This table contains 8 crystals that contain nitrogen. Their minimum optical phonon frequency, maximum zone-centre phonon frequency without LO shift, elastic constant C12 and elastic constant C44 were computed with PET-OMat-S in UPET.

| crystal | min. optical phonon at Γ (cm⁻¹) | max. phonon at Γ, no LO shift (cm⁻¹) | C12 (GPa) | C44 (GPa) |
|---|---|---|---|---|
| Ta2MoN3 (P-6) | 145.22 | 661.1 | 246 | 160 |
| Ti2CrN3 (I4/mmm) | 109.50 | 585.5 | 171 | 107 |
| Hf2CrN3 (I4/mmm) | 107.14 | 669.9 | 161 | 96 |
| ZrVN2 (R-3m) | 155.92 | 561.3 | 141 | 160 |
| HfTiSnN3 (I4mm) | 92.60 | 482.4 | 125 | 67 |
| ZnGeN2 (P3m1) | 121.73 | 736.0 | 99 | 68 |
| AgPN2 (I-42d) | 93.10 | 1040.3 | 96 | 107 |
| Ga6AsN5 (P31m) | 112.82 | 613.6 | 86 | 73 |

Within this set, the elastic constant C12 gives no clear indication of the maximum zone-centre phonon frequency without LO shift.